## Calculated values: lattice parameter a and density of crystals of space group P1 that contain oxygen

For 12 crystals of space group P1 that contain oxygen I calculated lattice parameter a and density with SevenNet-0. The runs were done in SevenNet 0.13.0, and the results are in the table. Mean atomic mass comes from the formula alone, not from the calculations.

```
crystal        a (Å)  density (g/cm³)  mean atomic mass (u)
SiGeN2O        5.389              3.6                    29
Na6Li2HfO6     5.918              3.8                    28
Si2GeSn3O12    5.175              3.9                    38
Li3AlGa2SO5    5.179              4.1                    25
ScInSiGeO7     4.870              4.4                    34
ScAlGa2O6      6.227              4.6                    31
MgZn2CdO4      6.689              4.9                    41
Li3TaTe4O12    5.777              5.1                    45
ScAlGa4In2O12  6.371              5.4                    39
Ti2TaVO8       4.709              5.6                    38
NaLiCuW2O8     5.255              6.2                    45
Y2TaNbO8       5.245              6.5                    48
```

Lattice parameter a ranges from 4.709 Å for Ti2TaVO8 to 6.689 Å for MgZn2CdO4. Sorted by lattice parameter a, the mean atomic mass values are scattered without a clear pattern. Li3AlGa2SO5 and NaLiCuW2O8 have nearly the same lattice parameter a (5.179 Å and 5.255 Å) but clearly different mean atomic mass (25 u and 45 u).